## Crystals that contain hydrogen: elastic constant C44, bulk modulus and density

The table below gathers 14 crystals that contain hydrogen and gives their elastic constant C44, bulk modulus and density, all calculated with MACE-MPA-0+D3(BJ) in MACE 0.3.16.

| crystal | C44 (GPa) | bulk modulus (GPa) | density (g/cm³) |
|---|---|---|---|
| MgZnFeH6 (F-43m) | 62 | 131 | 4.20 |
| MgH2O2 (P-3m1) | 34 | 66 | 2.42 |
| ZnH2O2 (P-3m1) | 32 | 76 | 3.99 |
| AgH (wurtzite) | 26 | 99 | 8.26 |
| Mg3H4O5 (P-3m1) | 23 | 75 | 2.62 |
| Zn3H4O5 (P-3m1) | 21 | 67 | 4.52 |
| Na2GaH4ClO4 (P4/nmm) | 20 | 30 | 2.50 |
| SrMgFeH6 (F-43m) | 18 | 66 | 3.60 |
| Na2ScH4ClO4 (P4/nmm) | 18 | 29 | 2.02 |
| Na2InH4ClO4 (P4/nmm) | 17 | 29 | 2.71 |
| Li2PdH4 (I4/mmm) | 10 | 34 | 3.29 |
| Li2PtH4 (I4/mmm) | 9 | 38 | 5.47 |
| K4NiPtH4 (P4/mmm) | 7 | 17 | 3.51 |
| Cd3H4O5 (P-3m1) | 4 | 37 | 5.33 |

Cd3H4O5 has the lowest elastic constant C44 in the table (4 GPa), and MgZnFeH6 the highest (62 GPa). As a rule, crystals with a higher bulk modulus here also have a higher elastic constant C44, though the pattern is not without exceptions.

The comparison between Li2PtH4 and Na2ScH4ClO4 breaks the pattern. The bulk modulus is 38 GPa for Li2PtH4 and 29 GPa for Na2ScH4ClO4, but the elastic constant C44 of Li2PtH4, 9 GPa, is lower than the 18 GPa found for Na2ScH4ClO4. Among the 3 entries that contain zinc, the mean elastic constant C44 is 38 GPa, while for the others it is 17 GPa.